We calculated the outward shift of the neighbours, defect formation energy and maximum shift of a host atom of 13 aluminium vacancies with PET-OMat-S+D3(BJ), using UPET 0.3.1, and collected the results in this table.

| crystal | crystal structure | defect | mean outward shift of neighbours (Å) | defect formation energy (eV) | max. shift of a host atom (Å) |
|---|---|---|---|---|---|
| GaAlN2 | Pmc2_1 | Al vacancy, cell of 31 atoms | 0.18 | 9.79 | 0.208 |
| Al2GaInO6 | R3 | Al vacancy (site 1 of 2), cell of 39 atoms | 0.20 | 12.19 | 0.249 |
| LiAlO2 | P4_12_12 | Al vacancy, cell of 31 atoms | 0.15 | 13.03 | 0.294 |
| Al2Ga3InN6 | Cm | Al vacancy (site 1 of 2), cell of 35 atoms | 0.19 | 9.62 | 0.297 |
| Al5InN6 | Cm | Al vacancy (site 4 of 5), cell of 35 atoms | 0.20 | 9.48 | 0.297 |
| AlGa3As3P | Pm | Al vacancy, cell of 31 atoms | -0.29 | 3.65 | 0.347 |
| Al6As5P | Cm | Al vacancy (site 3 of 4), cell of 35 atoms | -0.23 | 4.40 | 0.405 |
| AlIn3P4 | Pmm2 | Al vacancy, cell of 31 atoms | -0.29 | 4.83 | 0.415 |
| AlB2P3 | P3m1 | Al vacancy, cell of 23 atoms | -0.34 | 1.22 | 0.440 |
| AlP | Pa-3 | Al vacancy, cell of 31 atoms | 0.05 | 3.48 | 0.520 |
| AlGaInAs3 | Cm | Al vacancy (site 2 of 2), cell of 23 atoms | -0.23 | 3.25 | 0.598 |
| Al3In2SbAs4 | R3m | Al vacancy (site 1 of 3), cell of 29 atoms | -0.26 | 3.46 | 0.869 |
| Al2SeS | P-6m2 | Al vacancy (next to 1 Al and 3 S), +1.5% biaxial strain in the (0001) plane, cell of 31 atoms | -0.44 | 2.45 | 0.941 |

The Al vacancy in Al2SeS comes out on top for maximum shift of a host atom with 0.941 Å, while the Al vacancy in GaAlN2 sits at the bottom with 0.208 Å. Crystals with a higher defect formation energy tend to have a smaller maximum shift of a host atom. Not every pair fits. The defect formation energy of the Al vacancy in Al3In2SbAs4 is higher than that of the Al vacancy in AlB2P3 (3.46 eV against 1.22 eV), and still the maximum shift of a host atom of the Al vacancy in Al3In2SbAs4 is larger (0.869 Å against 0.440 Å). The Al vacancy in LiAlO2 breaks the pattern too when set against the Al vacancy in GaAlN2. Its defect formation energy is higher (13.03 eV compared with 9.79 eV), but the maximum shift of a host atom of the Al vacancy in LiAlO2 (0.294 Å) is larger than that of the Al vacancy in GaAlN2 (0.208 Å). Compare the Al vacancy in AlP and the Al vacancy in Al3In2SbAs4: almost the same defect formation energy, at 3.48 eV and 3.46 eV, but a maximum shift of a host atom of 0.520 Å against 0.869 Å. All defects here are neutral. Their energies refer to atoms exchanged with the pure elements.